Calculated effective hole mass, band gap and lattice parameter a of crystals of space group P3m1 that contain sulfur

VASP 6.6.1 was used with PBEsol+U to calculate the effective hole mass, band gap and lattice parameter a of 6 crystals of space group P3m1 that contain sulfur. The table gives the results. The mean atomic mass is not a calculated result. It follows from the formula.

```
crystal     hole mass (mₑ)  band gap (eV)  a (Å)  mean atomic mass (u)
Zn5HgS6              0.584          1.124  3.784                  60.0
MgCd3Se2S2           0.351          1.027  4.196                  72.9
Pb2SeS               0.239          1.053  5.044                 131.4
Zn5PbS6              0.598          0.546  3.773                  60.5
BeCd3Se2S2           0.364          0.979  4.028                  71.0
Mg3Zn3SeS5           0.450          2.080  3.902                  42.4
```

The effective hole mass is largest for Zn5PbS6 and smallest for Pb2SeS. The values are 0.598 mₑ and 0.239 mₑ. The order by lattice parameter a is the order by effective hole mass turned around.

Some of these crystals exist only on paper. Calculations of this kind do not show which can be made.